The table lists the density of states near the Fermi level and formation energy of 9 crystals that contain platinum, all calculated with PBEsol in VASP.

| crystal | structure | DOS within 0.2 eV of the Fermi level (states/eV per atom) | formation energy (eV/atom) |
|---|---|---|---|
| ZrPtSi2 | Pmn2_1 | 0.28 | −0.80 |
| PtGe | P2_13 | 0.31 | −0.32 |
| AuPtGe2 | Pnnm | 0.38 | −0.20 |
| Al5CoPt | Cm | 0.41 | −0.37 |
| HfPtS4 | P-4m2 | 0.50 | −0.55 |
| Mn2Ni3Pd2Pt | Pmm2 | 0.97 | −0.15 |
| NiCu2Pt | Pmm2 | 0.99 | −0.05 |
| Mn3Cr3Pt2 | P-6m2 | 1.02 | −0.15 |
| MnCo3Pd2Pt2 | Pmmm | 1.50 | −0.02 |

The formation energy tended to follow the density of states near the Fermi level. Crystals whose density of states near the Fermi level was higher generally showed a higher formation energy. The tendency did not hold for HfPtS4 and PtGe. HfPtS4 had a density of states near the Fermi level of 0.50 states/eV per atom and a formation energy of −0.55 eV/atom, while PtGe had 0.31 states/eV per atom and −0.32 eV/atom, so the higher density of states near the Fermi level came with the lower formation energy. The calculated formation energy was highest for MnCo3Pd2Pt2 (−0.02 eV/atom) and lowest for ZrPtSi2 (−0.80 eV/atom).